Computed net spin moment per atom and band gap of crystals of four elements

We calculated the net spin moment per atom and band gap of 7 crystals of four elements. The method was HSE03, and the program was the unnamed code. The results fill the table below. A separate method, r2SCAN, was used earlier to relax the crystal structures.

| crystal | net moment per atom (μB) | band gap (eV) |
|---|---|---|
| CsLiCoF4 (P4/mmm) | 0.00 | 0.00 |
| CaFe2Si4O12 (C2) | 0.53 | 3.60 |
| Sr2CaRu3O9 (P4/mmm) | 0.41 | 0.00 |
| CaCo2Si4O12 (C2) | 0.42 | 2.46 |
| HfTiMo2O8 (P2/m) | 0.33 | 0.00 |
| CaMn2Si4O12 (C2) | 0.42 | 2.57 |
| Ti2CoNiO6 (R3) | 0.50 | 3.29 |

On average, the band gap is 2.88 eV for the 3 crystals that contain silicon, and 0.82 eV for the others. There is a clear trend. A larger band gap tends to come with a larger net spin moment per atom. A few crystals may break it.